Computed density of states near the Fermi level and work function for films that contain silicon

Each of the 8 films that contain silicon below is given with its density of states near the Fermi level and work function. These were calculated with RPBE in SIESTA 5.4.2. The crystal structures used here were relaxed beforehand with LDA.

| crystal | crystal structure | film | DOS within 0.2 eV of the Fermi level (states/eV per atom) | work function (eV) |
|---|---|---|---|---|
| VSi2(001) | – | 10 Å, V at the surface | 0.77 | 3.958 |
| Ta2V3Si10(001) | – | 10 Å, Ta at the surface | 0.63 | 3.579 |
| Nb2V3Si10(001) | – | 10 Å, Nb at the surface | 0.63 | 3.396 |
| Hf2V3Si10(001) | – | 10 Å, Hf at the surface | 0.60 | 2.612 |
| NiPdSiGe(010) | Pmc2_1 | 5.9 Å | 0.55 | 3.893 |
| Ni2SiGe(100) | P2_1 | 4.5 Å | 0.41 | 4.316 |
| TiTaSi4(010) | P2_1/m | 7.1 Å | 0.40 | 4.101 |
| NiIr2Si6(100) | Immm | 7.8 Å | 0.38 | 4.655 |

The density of states near the Fermi level ranges from 0.38 states/eV per atom for NiIr2Si6(100) to 0.77 states/eV per atom for VSi2(001). In general, the higher the density of states near the Fermi level, the smaller the work function. Compare VSi2(001) and Hf2V3Si10(001). The density of states near the Fermi level is higher for VSi2(001) (0.77 states/eV per atom) than for Hf2V3Si10(001) (0.60 states/eV per atom). The work function is larger for VSi2(001) (3.958 eV) than for Hf2V3Si10(001) (2.612 eV). The table can be split by whether the crystals contain vanadium. The 4 that do have a mean density of states near the Fermi level of 0.66 states/eV per atom. The others have a mean of 0.43 states/eV per atom.